Here we have 13 sulfur vacancies, and for each one the maximum gap near the Fermi level and defect formation energy were calculated with PBE, using VASP.

| crystal | crystal structure | defect | max. gap near the Fermi level (eV) | defect formation energy (eV) |
|---|---|---|---|---|
| HfSnS4 | Imma | S vacancy (next to 1 Hf and 2 Sn), cell of 23 atoms | 0.3 | 0.9 |
| Al2S3 | P6_1 | S vacancy (site 2 of 3), cell of 29 atoms | 2.3 | 1.0 |
| ZnHgSeS | R3m | S vacancy, cell of 27 atoms | 1.2 | 1.3 |
| ZnS | P6_3mc | S vacancy (site 2 of 3), cell of 35 atoms | 1.8 | 1.9 |
| MgHgS2 | R3m | S vacancy (next to 1 Hg and 3 Mg), cell of 27 atoms | 1.1 | 2.3 |
| Cd5HgSe4S2 | P3m1 | S vacancy (next to 4 Cd), cell of 35 atoms | 0.4 | 2.5 |
| Cd4SeS3 | P3m1 | S vacancy (site 1 of 3), cell of 31 atoms | 1.3 | 2.6 |
| Cd2HgS3 | P3m1 | S vacancy (next to 4 Cd), −1% biaxial strain in the (0001) plane, cell of 23 atoms | 0.7 | 2.7 |
| ZnCdSeS | P3m1 | S vacancy, cell of 35 atoms | 1.1 | 2.7 |
| Zn6SeS5 | P3m1 | S vacancy (site 3 of 5), cell of 35 atoms | 1.7 | 3.5 |
| MgZn3S4 | P3m1 | S vacancy (site 1 of 4), cell of 31 atoms | 1.8 | 3.7 |
| HfTeS | – | S vacancy, sheet, cell of 35 atoms | 0.2 | 3.9 |
| Mg3Zn3SeS5 | P3m1 | S vacancy (site 3 of 5), cell of 35 atoms | 1.5 | 4.2 |

Of all the crystals here, the maximum gap near the Fermi level is largest for the S vacancy in Al2S3 (2.3 eV) and smallest for the S vacancy in HfTeS (0.2 eV). If you try to line up the defect formation energies against the maximum gaps near the Fermi level, no clear pattern comes out for these crystals. If you split the table, the 6 crystals that contain zinc come to a mean maximum gap near the Fermi level of 1.5 eV, and the rest to 0.9 eV.